**Results for crystals of space group P4mm: mean nearest-neighbour distance and formation energy**

I ran SevenNet-l3i5 calculations in SevenNet 0.13.0 for 11 crystals of space group P4mm, and the table gives their mean nearest-neighbour distance and formation energy. The mean atomic mass is fixed by the formula of each crystal, so it is not an output of the calculations.

| crystal | mean nearest-neighbour distance (Å) | mean atomic mass (u) | formation energy (eV/atom) |
|---|---|---|---|
| Mg2HfTiO6 | 1.93 | 37 | -2.807 |
| Au8Sb3As | 2.84 | 168 | 0.029 |
| Pd3PtSi4 | 2.47 | 78 | -0.493 |
| Ba2VBiN4 | 2.27 | 74 | -0.473 |
| ScTaFeCo | 2.63 | 85 | -0.312 |
| SrCaTi2O6 | 2.03 | 32 | -3.117 |
| BaTi2PbO6 | 2.06 | 54 | -2.695 |
| VSi2BiS2 | 2.58 | 63 | -0.124 |
| LaCeTa2Se2 | 2.89 | 133 | -0.639 |
| SrTiO3 | 2.08 | 37 | -3.145 |
| Ba3ZrTi2O9 | 2.17 | 50 | -3.119 |

Crystals with a higher mean atomic mass mostly have a larger mean nearest-neighbour distance as well. An exception to this is Mg2HfTiO6. Its mean atomic mass (37 u) is higher than that of SrCaTi2O6 (32 u), yet its mean nearest-neighbour distance (1.93 Å) is smaller than the 2.03 Å of SrCaTi2O6.